Calculations with rev-vdW-DF2 in VASP provided the effective electron mass, density and volume per atom of 14 crystals of space group Pmc2_1, which are presented in the following table. The mean atomic mass is determined by the formula of each crystal and is therefore independent of the calculations.

| crystal | electron mass (mₑ) | density (g/cm³) | mean atomic mass (u) | volume per atom (Å³) |
|---|---|---|---|---|
| WMoO6 | 0.8 | 6.1 | 46.97 | 12.729 |
| GeSnO2 | 0.4 | 5.3 | 55.83 | 17.450 |
| BaPbO2 | 0.6 | 7.9 | 94.13 | 19.889 |
| NaBS2 | 0.9 | 1.9 | 24.48 | 21.314 |
| Ge2SeS | 0.2 | 4.8 | 64.07 | 22.317 |
| Ge4Se3S | 0.2 | 5.1 | 69.94 | 22.838 |
| GePbS2 | 0.3 | 6.1 | 85.99 | 23.317 |
| GeSnSeS | 0.3 | 5.2 | 75.59 | 24.163 |
| SbAs3Se6 | 0.3 | 5.4 | 82.04 | 25.186 |
| Sb4Se3S3 | 0.4 | 5.3 | 82.01 | 25.535 |
| Sn2SeS | 0.2 | 5.6 | 87.11 | 26.018 |
| Bi2SeSCl2 | 0.4 | 6.1 | 99.98 | 27.205 |
| GeSnTeSe | 0.2 | 5.9 | 99.48 | 28.114 |
| SbAsS2I2 | 0.3 | 5.0 | 85.77 | 28.484 |

On the whole, a higher mean atomic mass is accompanied by a larger volume per atom. An exception is BaPbO2. Its mean atomic mass (94.13 u) is higher than that of GeSnSeS (75.59 u), yet its volume per atom, 19.889 Å³, is smaller than the 24.163 Å³ of GeSnSeS.